The table below lists the gap between filled and empty levels and outward shift of the neighbours of 8 point defects in crystals that contain tellurium, all calculated with r2SCAN in the unnamed plane-wave code.

```
crystal        crystal structure                                                   defect  gap between filled and empty levels (eV)  mean outward shift of neighbours (Å)
HgCdTe2                     P3m1                      Te-on-Cd antisite, cell of 36 atoms                                      0.28                                  0.19
ZnCd2Hg3Te3S3                 Cm        Te-on-Hg antisite (site 1 of 2), cell of 36 atoms                                      0.16                                  0.11
ZnHg2TeS2                   Imm2                      Hg-on-Te antisite, cell of 30 atoms                                      0.00                                  0.10
Hf2Te3S3                       –  Te-on-S antisite (site 1 of 3), sheet, cell of 32 atoms                                      0.00                                 -0.01
GaInCu2Te4                   I-4                      Cu-on-Te antisite, cell of 32 atoms                                      0.00                                 -0.15
MgZn2Te3                    Imm2     Te vacancy (next to 2 Mg and 2 Zn), cell of 29 atoms                                      2.05                                 -0.30
ZnCd3Te2S2                  Cmm2               Cd vacancy (site 1 of 2), cell of 31 atoms                                      0.75                                 -0.31
Si2Te                          –       Si vacancy (next to 4 Si), sheet, cell of 23 atoms                                      0.00                                 -0.37
```

Averaged over the 4 crystals that contain zinc, the gap between filled and empty levels is 0.74 eV. For the remaining crystals the average is 0.07 eV. Taken side by side, the outward shift of the neighbours and the gap between filled and empty levels of these crystals scatter without a clear pattern.